**Point defects in crystals that contain iron: calculated density of states near the Fermi level, maximum atomic spin moment and distance to the site's neighbours**

Calculations with PBE, carried out in the unnamed code, provide the density of states near the Fermi level, maximum atomic spin moment and distance to the site's neighbours of the 20 point defects in crystals that contain iron listed below.

| crystal | crystal structure | defect | DOS within 0.4 eV of the Fermi level (states/eV per atom) | max. spin moment of an atom (μB) | mean distance to neighbours (Å) |
|---|---|---|---|---|---|
| FePt3 | P4/mmm | Cu-doped, cell of 32 atoms | 0.93 | 3.34 | 2.7287 |
| Fe2Ni2PdPt3 | Cmmm | 12.5% Co | 0.98 | 3.21 | 2.6831 |
| MnFeNi5Pt | Pmm2 | Au-doped, cell of 32 atoms | 0.77 | 3.41 | 2.6719 |
| ScFeGe | P-62m | Ru-doped, cell of 27 atoms | 0.87 | 2.14 | 2.6267 |
| Fe2Ni2CuAu | Pm | 25% Zn | 0.86 | 2.66 | 2.6182 |
| FeNi6Pt | P4/mmm | Ag-doped, cell of 32 atoms | 1.14 | 2.89 | 2.6112 |
| Fe3Co2Ni | P4/mmm | 25% Pt | 0.89 | 2.78 | 2.6022 |
| MnFe2Ni9 | Cmmm | Pt-doped, cell of 24 atoms | 0.81 | 3.30 | 2.5776 |
| Fe7Co4Ni3 | P4/mmm | 7.14% Mn | 0.93 | 3.17 | 2.5737 |
| Mn3Fe3Ge2 | Amm2 | 8.33% Co | 0.92 | 2.04 | 2.5600 |
| Fe | I4/mmm | Pt-doped, cell of 32 atoms | 1.28 | 1.77 | 2.5566 |
| Fe5Ni4Pt | Pmmm | 25% Co | 0.89 | 2.76 | 2.5528 |
| MnFe6Co | P4/mmm | Pd-doped, cell of 32 atoms | 0.97 | 2.43 | 2.5461 |
| FeNi2 | I4/mmm | Ru-doped, cell of 27 atoms | 1.07 | 2.72 | 2.5325 |
| Mn2FeCo3Ni6 | Pmm2 | 8.33% Li | 1.09 | 3.05 | 2.5294 |
| FeSb3 | Im-3 | Sn-doped, cell of 32 atoms | 0.73 | 1.00 | 2.5144 |
| V2MnFe | P4/mmm | 12.5% Cr | 0.83 | 0.81 | 2.4855 |
| Fe4AsP | P4mm | 25% Zn | 0.96 | 2.17 | 2.4843 |
| AlGaFeCo | P4mm | Si-doped, cell of 32 atoms | 0.71 | 0.48 | 2.4193 |
| Fe3P | I-4 | 12.5% S | 0.91 | 2.25 | 2.3130 |

From these data, no systematic connection between density of states near the Fermi level and maximum atomic spin moment can be identified.